### Calculated effective electron mass and band gap of crystals that contain germanium

This table contains effective electron mass and band gap of 8 crystals that contain germanium, computed at the HLE17 level with VASP 6.6.1. All structures had previously been relaxed using r2SCAN.

```
crystal	structure	electron mass (mₑ)	band gap (eV)
GeSe2	P3_121	0.83	1.43
Sr2SiGeO6	Fm-3m	0.25	1.53
Ba6GeO8	Fm-3m	0.51	2.13
Si4GeC5	P3m1	0.40	2.46
GeSnS4	I-4	0.66	2.56
Sr6GeO8	Fm-3m	0.48	2.95
Ca6GeO8	Fm-3m	0.54	3.87
GeO2	P3_121	0.52	4.19
```

No consistent tendency links the band gap to the effective electron mass among the listed crystals. The effective electron mass ranges from 0.25 mₑ for Sr2SiGeO6 to 0.83 mₑ for GeSe2.